**Crystals of space group C2/m that contain iodine and their mean nearest-neighbour distance and band gap**

This table covers 6 crystals of space group C2/m that contain iodine. It gives their mean nearest-neighbour distance and band gap, calculated with rVV10. The program was the unnamed code. The mean atomic mass is taken directly from the formula.

<table>
<tr><th>crystal</th><th>mean atomic mass (u)</th><th>mean nearest-neighbour distance (Å)</th><th>band gap (eV)</th></tr>
<tr><td>SiSI2</td><td>78.5</td><td>2.4415</td><td>0.000</td></tr>
<tr><td>FeI2</td><td>103.2</td><td>2.8320</td><td>0.000</td></tr>
<tr><td>MnI2</td><td>102.9</td><td>2.9100</td><td>1.204</td></tr>
<tr><td>NiI2</td><td>104.2</td><td>2.7623</td><td>0.151</td></tr>
<tr><td>CoI2</td><td>104.2</td><td>2.6985</td><td>0.000</td></tr>
<tr><td>BiI</td><td>167.9</td><td>3.1355</td><td>0.418</td></tr>
</table>

- The largest mean nearest-neighbour distance belongs to BiI, at 3.1355 Å. The smallest mean nearest-neighbour distance belongs to SiSI2, at 2.4415 Å.
- The mean nearest-neighbour distance and the band gap tend to rise together. A larger mean nearest-neighbour distance usually comes with a larger band gap.
- Compare FeI2 and NiI2. The mean nearest-neighbour distance of FeI2 is larger: 2.8320 Å against 2.7623 Å. But its band gap is smaller: 0.000 eV against 0.151 eV.